A look at mean nearest-neighbour distance, elastic constant C11, minimum optical phonon frequency and formation energy in crystals that contain chlorine

Here are 14 crystals that contain chlorine, each with its mean nearest-neighbour distance, elastic constant C11, minimum optical phonon frequency and formation energy. The numbers come from calculations with PET-MAD-S 1.6, run in UPET 0.3.1.

| crystal | structure | mean nearest-neighbour distance (Å) | C11 (GPa) | min. optical phonon at Γ (cm⁻¹) | formation energy (eV/atom) |
|---|---|---|---|---|---|
| LaCuNCl | R3m | 2.036 | 84.42 | 91.7 | -1.299 |
| NaLiBrCl | R3m | 2.710 | 45.08 | 90.2 | -1.966 |
| YZrHCl | R3m | 2.438 | 111.27 | 86.5 | -0.919 |
| Ca2BiCl | P3m1 | 2.900 | 36.97 | 64.9 | -1.578 |
| Pb2NCl | R-3m | 2.733 | 77.45 | 50.4 | -0.221 |
| Mg2SnPCl3 | P4/mmm | 2.707 | 110.84 | 49.6 | -1.212 |
| Ag3SCl | R3 | 2.544 | 53.88 | 37.9 | -0.323 |
| Na2InBr2Cl | P3m1 | 2.971 | 33.68 | 37.2 | -1.575 |
| Cs3BrCl2 | P-6m2 | 3.524 | 17.44 | 35.9 | -2.188 |
| Tl2BrCl | R-3m | 3.253 | 27.13 | 32.8 | -1.137 |
| Cs3RbCl4 | Im-3m | 3.551 | 38.98 | -27.5 | -2.246 |
| SrHgCl3 | R3c | 2.904 | 30.91 | -115.8 | -1.778 |
| Ba2MgCl6 | P-3m1 | 2.855 | 34.34 | -167.2 | -2.567 |
| Cs2LiLaCl6 | P4/mmm | 2.876 | 34.52 | -167.3 | -2.427 |

Of all the crystals here, LaCuNCl has the highest minimum optical phonon frequency, at 91.7 cm⁻¹. Cs2LiLaCl6 has the lowest, at -167.3 cm⁻¹. The elastic constant C11 and the minimum optical phonon frequency mostly move together. A higher elastic constant C11 usually comes with a higher minimum optical phonon frequency.

Compare Cs2LiLaCl6 with Cs3BrCl2. The elastic constant C11 is 34.52 GPa for Cs2LiLaCl6 and 17.44 GPa for Cs3BrCl2. The minimum optical phonon frequency is -167.3 cm⁻¹ for Cs2LiLaCl6 and 35.9 cm⁻¹ for Cs3BrCl2. So Cs2LiLaCl6 has the higher elastic constant C11 but the lower minimum optical phonon frequency. Take Na2InBr2Cl and Ba2MgCl6. Their elastic constant C11 is almost equal, at 33.68 GPa and 34.34 GPa. Yet the minimum optical phonon frequency is 37.2 cm⁻¹ for one and -167.2 cm⁻¹ for the other.

The phonon frequencies are listed below. Where a value is negative, the frequency is in fact imaginary. That is a sign that this arrangement of atoms is not stable.